## Comparing density, refractive index and birefringence across crystals that contain oxygen

We use the unnamed code with PBEsol to calculate the density, refractive index and birefringence of 9 crystals that contain oxygen. The table shows the results.

```
crystal	structure	density (g/cm³)	long-wavelength refractive index	birefringence, extraordinary less ordinary index
Na2MoO4	spinel	3.646	1.71	0.00
Ca2H3NO6	P-62m	2.811	1.75	-0.11
SrSnO3	R-3c	6.380	2.11	-0.03
SrPtTeO6	P312	6.605	2.12	-0.44
CdGeO3	R-3	6.823	2.18	0.01
LiTaO3	cubic perovskite	6.462	2.29	0.00
Hf3TiO8	I-42m	9.133	2.34	-0.14
KNbO3	P4mm	4.665	2.40	-0.23
LuAl2BiO6	P4/mmm	8.719	2.47	-0.05
```

Most crystals follow one pattern here: the higher the density, the higher the refractive index. SrPtTeO6 does not follow this trend. Its density is higher than that of KNbO3 (6.605 g/cm³ against 4.665 g/cm³), but its refractive index is lower (2.12 against 2.40).